Crystals that contain hydrogen and their calculated band gaps

For 12 crystals that contain hydrogen, the table gives the band gaps as obtained from r2SCAN calculations carried out with VASP 6.6.1. Before these calculations, the structures were relaxed with a different method, PBEsol. Unlike the other columns, the mean atomic mass needs no calculation. It is fixed by the formula alone.

\begin{tabular}{lrrr}
\hline
crystal & structure & band gap (eV) & mean atomic mass (u) \\
\hline
YbH2 & Pnma & 3.259 & 58.4 \\
NaMgHI2 & P2/m & 2.891 & 60.4 \\
AlHO2 & Pnma & 6.834 & 15.0 \\
NaHS & Pbcm & 3.831 & 18.7 \\
Na3AgH4O4 & Cm & 1.586 & 20.4 \\
LaH2F & P6/mmm & 2.826 & 40.0 \\
TaNbH2O6 & R3 & 2.638 & 37.2 \\
Ag2PtH4 & I4/mmm & 0.000 & 59.3 \\
NbBiH2O6 & R-3 & 1.236 & 40.0 \\
LiAu2H6 & P321 & 0.000 & 45.2 \\
K2PdH4 & I4/mmm & 0.000 & 26.9 \\
Co3NiH4 & Pm-3m & 0.000 & 29.9 \\
\hline
\end{tabular}

If the crystals are sorted by band gap, their mean atomic mass shows no clear pattern.